**Calculated band gap on the k-point mesh, volume per atom and formation energy of crystals that contain iron**

Using VASP 6.6.1 with PBE+U, I obtained the band gap on the k-point mesh, volume per atom and formation energy of 10 crystals that contain iron, listed in the table below. A gap below 0.1 eV counts as zero.

```
crystal      structure  gap on the k-point mesh (eV)  volume per atom (Å³)  formation energy (eV/atom)
NaAlFeF6          Imma                           3.4                 14.13                       -3.22
CsLi3Fe4F12         Pm                           3.6                 12.76                       -2.73
ScFeAg2F7         Imma                           1.3                 15.02                       -2.71
GaTl2FeF7         Imma                           3.1                 16.50                       -2.54
CrFeAgF6        P4_2nm                           2.1                 13.96                       -2.46
Sr2FeSb2O8        C2/m                           1.8                 18.02                       -2.19
BaGd2FeSe5      I4/mcm                           0.0                 25.65                       -1.76
Eu3Fe4Ge4         Immm                           0.0                 19.36                       -0.18
GdFe6Sn6        P6/mmm                           0.0                 17.68                       -0.10
Eu4Fe3B6          R-3m                           0.0                 14.66                       -0.08
```

There is a general tendency for the band gap on the k-point mesh to be smaller when the formation energy is higher. For CrFeAgF6 and ScFeAg2F7, the trend is reversed: CrFeAgF6 has the higher formation energy of the two (-2.46 eV/atom and -2.71 eV/atom), but the band gap on the k-point mesh of CrFeAgF6 (2.1 eV) is larger than that of ScFeAg2F7 (1.3 eV).